Point defects in crystals that contain tellurium: calculated maximum gap near the Fermi level, defect formation energy and outward shift of the neighbours

Here you find 16 point defects in crystals that contain tellurium with their maximum gap near the Fermi level, defect formation energy and outward shift of the neighbours, each calculated with PBEsol in VASP 6.6.1.

| crystal | crystal structure | defect | max. gap near the Fermi level (eV) | defect formation energy (eV) | mean outward shift of neighbours (Å) |
|---|---|---|---|---|---|
| BiSbTe3 | – | Te-on-Sb antisite, sheet, cell of 20 atoms | 0.289 | 0.965 | 0.08 |
| Te2Se7 | P1 | Se vacancy (site 5 of 7), cell of 35 atoms | 0.420 | 1.044 | -0.05 |
| Zn2TeS | R3m | Zn-on-Te antisite, cell of 28 atoms | 0.424 | 2.635 | -0.21 |
| BiSb3Te2Se4 | – | Se vacancy (site 2 of 4), sheet, cell of 19 atoms | 0.467 | 1.358 | -0.04 |
| Cd3Te2Se | Pm | Te-on-Se antisite (site 2 of 2), cell of 24 atoms | 0.475 | 0.371 | 0.12 |
| Mg3TeSe2 | P-3m1 | Se-on-Te antisite, cell of 54 atoms | 0.573 | -0.941 | -0.12 |
| CdTe | I-4m2 | Cd vacancy, +0.75% biaxial strain in the (001) plane, cell of 31 atoms | 0.706 | 1.557 | -0.29 |
| Cd2PbTe2Se | Cm | Te vacancy (site 4 of 4), cell of 35 atoms | 0.731 | 1.932 | -0.68 |
| WTeSe | – | W-on-Te antisite, sheet, cell of 36 atoms | 0.768 | 5.311 | 0.00 |
| MgZnTe2 | P3m1 | Te-on-Zn antisite, cell of 36 atoms | 0.780 | 2.284 | 0.32 |
| ZnCdTe2 | P3m1 | Cd vacancy, cell of 35 atoms | 0.794 | 2.058 | -0.32 |
| Zn2CdTe3 | P3m1 | Zn-on-Cd antisite, cell of 24 atoms | 0.853 | -0.119 | -0.13 |
| Cd4Te2SeS | Pmm2 | Te vacancy, cell of 31 atoms | 0.944 | 2.189 | -0.14 |
| Zn2TeSe | P-4m2 | Te-on-Se antisite, cell of 32 atoms | 0.990 | 0.495 | 0.14 |
| Mg6Te2SeS3 | Pmm2 | S-on-Te antisite (site 2 of 2), cell of 24 atoms | 1.612 | -1.169 | -0.25 |
| Mg3Te2Se | I-4m2 | Mg vacancy (next to 4 Te), cell of 29 atoms | 1.634 | 3.926 | -0.34 |

Knowing the defect formation energy of a crystal here tells you little about its outward shift of the neighbours. The defect formation energy is highest for the W-on-Te antisite in WTeSe, at 5.311 eV, and lowest for the S-on-Te antisite in Mg6Te2SeS3, at -1.169 eV.

We treat the defects as neutral and take the pure elements as the source and sink for added or removed atoms.